For 9 crystals of space group R3m, the Poisson's ratio and elastic constant C44 given here were computed at the PBEsol level using the unnamed code.

```
crystal     Poisson's ratio  C44 (GPa)
AlB4As2P3              0.21         72
Al4SbAsP2              0.27         33
GaInAsP                0.27         32
AlB3As2P2              0.29         30
AlIn3Sb3As             0.29         18
ZnTlAsSe               0.32         19
CdSnAsP                0.33         17
Pb2ClF3                0.35         10
AgInTe2                0.39         10
```

Among the crystals listed, AgInTe2 has the highest Poisson's ratio, at 0.39, while AlB4As2P3 has the lowest, at 0.21. In general, the elastic constant C44 falls as the Poisson's ratio rises, though not in every case. ZnTlAsSe and AlIn3Sb3As run counter to this tendency. ZnTlAsSe has the higher Poisson's ratio of the two, 0.32 against 0.29, but a higher elastic constant C44, 19 GPa against 18 GPa.